Computed band gaps for crystals of space group Cm

The following table presents calculated values of the band gaps for 10 crystals of space group Cm. The calculations were performed in VASP with AM05. Structural relaxation had been carried out beforehand with r2SCAN, and the resulting structures were used without further change. The column for the mean atomic mass is derived from the formula of each crystal rather than from the calculations.

<table>
<tr><th>crystal</th><th>band gap (eV)</th><th>mean atomic mass (u)</th></tr>
<tr><td>YSc4AlN6</td><td>0.170</td><td>31.65</td></tr>
<tr><td>YSc4GaN6</td><td>0.363</td><td>35.21</td></tr>
<tr><td>YSc4InN6</td><td>0.498</td><td>38.97</td></tr>
<tr><td>Na2Mg2SbP</td><td>0.408</td><td>41.22</td></tr>
<tr><td>Si5Sn2C3</td><td>0.000</td><td>41.39</td></tr>
<tr><td>AlGaIn2AsP3</td><td>0.852</td><td>61.77</td></tr>
<tr><td>Mg4Te3S</td><td>1.910</td><td>64.01</td></tr>
<tr><td>NaLiTaNbSe6</td><td>0.799</td><td>77.76</td></tr>
<tr><td>Ge5Sn</td><td>0.000</td><td>80.31</td></tr>
<tr><td>AlIn5As6</td><td>0.000</td><td>87.55</td></tr>
</table>

For the crystals considered here, the band gap and the mean atomic mass vary largely independently of each other. The band gap increases monotonically along YSc4AlN6 0.170 eV, YSc4GaN6 0.363 eV, YSc4InN6 0.498 eV, a series in which one element descends a group of the periodic table.

It is generally the case that AM05 yields band gaps smaller than those obtained by measurement.